For 8 crystals of space group P-6m2, the formation energy and product of resistivity and mean free path were calculated with r2SCAN using the unnamed plane-wave code, and the results are collected in the table below.

| crystal | formation energy (eV/atom) | resistivity × mean free path (×10⁻¹⁶ Ω m²) |
|---|---|---|
| ZrHfC2 | -0.887 | 23.025 |
| Nb2WCN2 | -0.744 | 33.360 |
| LaAlSi | -0.736 | 43.622 |
| NbW2C3 | -0.239 | 14.511 |
| W2SiC | 0.023 | 15.658 |
| NiCu3 | 0.031 | 7.227 |
| InCuSn2 | 0.200 | 9.735 |
| HfTaCu2 | 0.310 | 9.942 |

The product of resistivity and mean free path ranges from 7.227 ×10⁻¹⁶ Ω m² for NiCu3 to 43.622 ×10⁻¹⁶ Ω m² for LaAlSi. In most cases, a larger product of resistivity and mean free path is accompanied by a lower formation energy. LaAlSi departs from this tendency: its product of resistivity and mean free path is larger than that of ZrHfC2 (43.622 ×10⁻¹⁶ Ω m² against 23.025 ×10⁻¹⁶ Ω m²), yet its formation energy is higher (-0.736 eV/atom against -0.887 eV/atom). A further exception is found for HfTaCu2 and NiCu3. Although HfTaCu2 has the larger product of resistivity and mean free path (9.942 ×10⁻¹⁶ Ω m² against 7.227 ×10⁻¹⁶ Ω m²), its formation energy of 0.310 eV/atom is higher than that of NiCu3, which is 0.031 eV/atom. The 3 crystals that contain copper have a mean product of resistivity and mean free path of 8.968 ×10⁻¹⁶ Ω m², against 26.035 ×10⁻¹⁶ Ω m² for the remaining crystals.